Density of states near the Fermi level and outward shift of the neighbours across point defects in crystals that contain cadmium

Each of the 6 point defects in crystals that contain cadmium below appears with its density of states near the Fermi level and outward shift of the neighbours. The values come from calculations with PBEsol in the unnamed plane-wave code.

```
crystal     crystal structure                                                            defect  DOS within 0.4 eV of the Fermi level (states/eV per atom)  mean outward shift of neighbours (Å)
La2CdNiSb4              P-4m2                               Ni-on-Cd antisite, cell of 32 atoms                                                        0.6                                -0.105
LiZn3CdPt3              P-4m2  Zn vacancy (next to 2 Cd, 2 Li, 6 Pt and 2 Zn), cell of 31 atoms                                                        0.3                                -0.036
RbCd4As3                 R-3m                 Cd-on-As antisite (8-fold site), cell of 32 atoms                                                        0.1                                -0.009
CsCd4As3                 R-3m                        Cd vacancy (4-fold site), cell of 31 atoms                                                        0.3                                 0.016
MgCd3Se4                 R-3m                       Se vacancy (next to 6 Cd), cell of 31 atoms                                                        0.1                                 0.096
Cd3Te2Se                   C2       Te-on-Cd antisite (next to 2 Se and 2 Te), cell of 24 atoms                                                        0.1                                 0.252
```

A larger outward shift of the neighbours usually goes with a lower density of states near the Fermi level, although the trend is not strict. One exception involves the Cd vacancy in CsCd4As3 and the Cd-on-As antisite in RbCd4As3. Although the Cd vacancy in CsCd4As3 has the larger outward shift of the neighbours, with 0.016 Å against -0.009 Å, its density of states near the Fermi level of 0.3 states/eV per atom is higher than that of the Cd-on-As antisite in RbCd4As3, 0.1 states/eV per atom. The outward shift of the neighbours ranges from -0.105 Å for the Ni-on-Cd antisite in La2CdNiSb4 to 0.252 Å for the Te-on-Cd antisite in Cd3Te2Se.